Calculated ionisation energy and minimum direct gap of films with (10-10) faces

For 11 films with (10-10) faces, the ionisation energy and minimum direct gap were calculated with LDA, using CP2K, and the results are collected in the table. Structural relaxation was not part of these runs. It had been done before, with r2SCAN.

| crystal | crystal structure | film | ionisation energy (eV) | minimum direct gap (eV) |
|---|---|---|---|---|
| InSb(10-10) | wurtzite | 15.9 Å | 4.7 | 0.3 |
| Mg3Se2S(10-10) | P-3m1 | 9.8 Å | 4.5 | 0.5 |
| ZrSiC2(10-10) | P6_3mc | 8.5 Å | 3.4 | 0.5 |
| AlGaInAs3(10-10) | P6_3mc | 10.6 Å | 4.9 | 0.8 |
| Ge3Sn(10-10) | P-3m1 | 3.6 Å, H-capped | 4.5 | 1.2 |
| ZnTe(10-10) | P6_3mc | 7.4 Å | 5.4 | 1.5 |
| MgTe(10-10) | wurtzite | 7.9 Å | 6.2 | 2.4 |
| Al2GaB3N6(10-10) | P31m | 12.8 Å | 5.2 | 2.7 |
| MgO(10-10) | wurtzite | 8.6 Å | 5.6 | 2.8 |
| SiC(10-10) | P6_3mc | 5.3 Å, H-capped | 5.1 | 3.2 |
| CsCaBr3(10-10) | P6_3/mmc | 13.4 Å | 6.3 | 4.1 |

- Of all crystals in the table, CsCaBr3(10-10) has the highest ionisation energy, at 6.3 eV, and ZrSiC2(10-10) the lowest, at 3.4 eV.
- In most pairs of crystals, the one with the higher ionisation energy also has the larger minimum direct gap.
- The ionisation energy of MgTe(10-10) is higher than that of SiC(10-10), 6.2 eV compared with 5.1 eV, and still its minimum direct gap is smaller: 2.4 eV for MgTe(10-10), 3.2 eV for SiC(10-10).